### How crystals that contain mercury compare in longitudinal speed of sound, density, Debye temperature and bulk modulus

The table below lists the longitudinal speed of sound, density, Debye temperature and bulk modulus of 8 crystals that contain mercury, all calculated with SevenNet-l3i5 in SevenNet 0.13.0.

| crystal | longitudinal speed of sound (km/s) | density (g/cm³) | elastic Debye temperature (K) | bulk modulus (GPa) |
|---|---|---|---|---|
| MgHg4Te4Se (I-4) | 2.8 | 6.7 | 137.7 | 35.82 |
| MgZn2Cd2HgO6 (Cm) | 4.6 | 6.3 | 272.0 | 101.86 |
| Ca2MgCd2HgO6 (Cm) | 4.7 | 5.5 | 277.8 | 90.17 |
| HgGeH6 (Fm-3m) | 3.9 | 5.0 | 288.0 | 50.30 |
| ZnCd4HgTe3Se3 (Cm) | 3.1 | 5.8 | 154.6 | 38.31 |
| Mg2Hg3Se5 (Imm2) | 3.2 | 5.9 | 165.8 | 41.68 |
| GaCuHg2S4 (Ama2) | 3.8 | 6.0 | 213.8 | 60.27 |
| Hg4SeS3 (P3m1) | 3.0 | 7.2 | 147.3 | 46.79 |

Hg4SeS3 has the highest density in the table, 7.2 g/cm³, while HgGeH6 has the lowest, 5.0 g/cm³. The table shows an opposing tendency: a higher density usually goes with a lower Debye temperature. Compare MgZn2Cd2HgO6 with ZnCd4HgTe3Se3. The density is higher for MgZn2Cd2HgO6, 6.3 g/cm³ against 5.8 g/cm³, and still the Debye temperature of MgZn2Cd2HgO6 is higher: 272.0 K against 154.6 K. Such calculations cannot tell whether all of these crystals can be made. A few of them exist only on paper.